**A table of density and mean nearest-neighbour distance for crystals of space group Pmn2_1 that contain oxygen**

This table gathers density and mean nearest-neighbour distance for 9 crystals of space group Pmn2_1 that contain oxygen. All of them came from PET-OMat-S calculations run in UPET.

```
crystal    density (g/cm³)  mean nearest-neighbour distance (Å)
InHO2                 5.87                               1.4483
SnSiO4                5.70                               1.8742
GaHO2                 5.16                               1.3972
HfWO5                 7.19                               1.9227
TiV2WO10              3.61                               1.7790
Li2AlFeO4             3.08                               1.8496
TaNbO5                5.83                               1.8974
HfGeO4                7.77                               1.9634
AlHO2                 3.42                               1.3731
```

Crystals with a higher density mostly had a larger mean nearest-neighbour distance as well. The tendency did not hold for GaHO2 and Li2AlFeO4. Although GaHO2 had the higher density, 5.16 g/cm³ against 3.08 g/cm³, its mean nearest-neighbour distance was smaller (1.3972 Å against 1.8496 Å). InHO2 and SnSiO4 likewise went against the trend. With 5.87 g/cm³, InHO2 had a higher density than SnSiO4 with 5.70 g/cm³, while the mean nearest-neighbour distance of InHO2, 1.4483 Å, was smaller than that of SnSiO4, 1.8742 Å. The largest mean nearest-neighbour distance belonged to HfGeO4 (1.9634 Å), the smallest to AlHO2 (1.3731 Å).